For 9 crystals that contain selenium, the table lists elastic constant C12, mean nearest-neighbour distance and elastic constant C11. These are calculated values, obtained with PBEsol in VASP.

```json
[
  {"crystal": "Na2Li2TeSe", "structure": "R3m", "C12 (GPa)": 21, "mean nearest-neighbour distance (Å)": 2.82, "C11 (GPa)": 37.32},
  {"crystal": "LaCuSe2", "structure": "R-3m", "C12 (GPa)": 29, "mean nearest-neighbour distance (Å)": 2.42, "C11 (GPa)": 53.06},
  {"crystal": "MgGa2Se4", "structure": "I-42m", "C12 (GPa)": 47, "mean nearest-neighbour distance (Å)": 2.45, "C11 (GPa)": 61.07},
  {"crystal": "HgCdSe2", "structure": "P3m1", "C12 (GPa)": 45, "mean nearest-neighbour distance (Å)": 2.65, "C11 (GPa)": 71.71},
  {"crystal": "Li2Ag2TeSe", "structure": "P4mm", "C12 (GPa)": 16, "mean nearest-neighbour distance (Å)": 2.73, "C11 (GPa)": 80.16},
  {"crystal": "MgZnSe2", "structure": "P3m1", "C12 (GPa)": 43, "mean nearest-neighbour distance (Å)": 2.47, "C11 (GPa)": 82.49},
  {"crystal": "Zn4TeSe3", "structure": "P-43m", "C12 (GPa)": 49, "mean nearest-neighbour distance (Å)": 2.48, "C11 (GPa)": 84.23},
  {"crystal": "LiTaSe3", "structure": "R3c", "C12 (GPa)": 28, "mean nearest-neighbour distance (Å)": 2.49, "C11 (GPa)": 84.50},
  {"crystal": "ZnSe3C", "structure": "R-3c", "C12 (GPa)": 49, "mean nearest-neighbour distance (Å)": 2.01, "C11 (GPa)": 103.63}
]
```

On the whole, crystals with a higher elastic constant C12 have a smaller mean nearest-neighbour distance, though not without exceptions. The trend breaks down for Zn4TeSe3 and LaCuSe2. Although Zn4TeSe3 has the higher elastic constant C12 of the two (49 GPa and 29 GPa), its mean nearest-neighbour distance is larger than that of LaCuSe2 (2.48 Å and 2.42 Å). The mean nearest-neighbour distance ranges from 2.01 Å for ZnSe3C up to 2.82 Å for Na2Li2TeSe.